Worked example on crystals of two elements: densities of states near the Fermi level

For this exercise, the densities of states near the Fermi level of 6 crystals of two elements were calculated with WC, using FLEUR, and collected in the table below. Before these calculations, the crystal structures had been relaxed with PBE. The mean atomic mass needed no calculation of the kind described above, since it followed from the formula alone.

| crystal | structure | mean atomic mass (u) | DOS within 0.2 eV of the Fermi level (states/eV per atom) |
|---|---|---|---|
| Ta2Ag | I4/mcm | 156.6 | 0.8 |
| LaBi | rock salt | 173.9 | 0.1 |
| W2Si3 | Fmmm | 90.4 | 0.5 |
| FeGe | P2_13 | 64.2 | 0.9 |
| Zr2Ni | I4/mcm | 80.4 | 1.1 |
| LuPd2 | I4/mmm | 129.3 | 0.6 |

Crystals with a higher mean atomic mass mostly had a lower density of states near the Fermi level, though the tendency was not strict. This did not hold for Ta2Ag and W2Si3. Although the mean atomic mass was higher for Ta2Ag (156.6 u) than for W2Si3 (90.4 u), the density of states near the Fermi level of Ta2Ag (0.8 states/eV per atom) was higher than that of W2Si3 (0.5 states/eV per atom).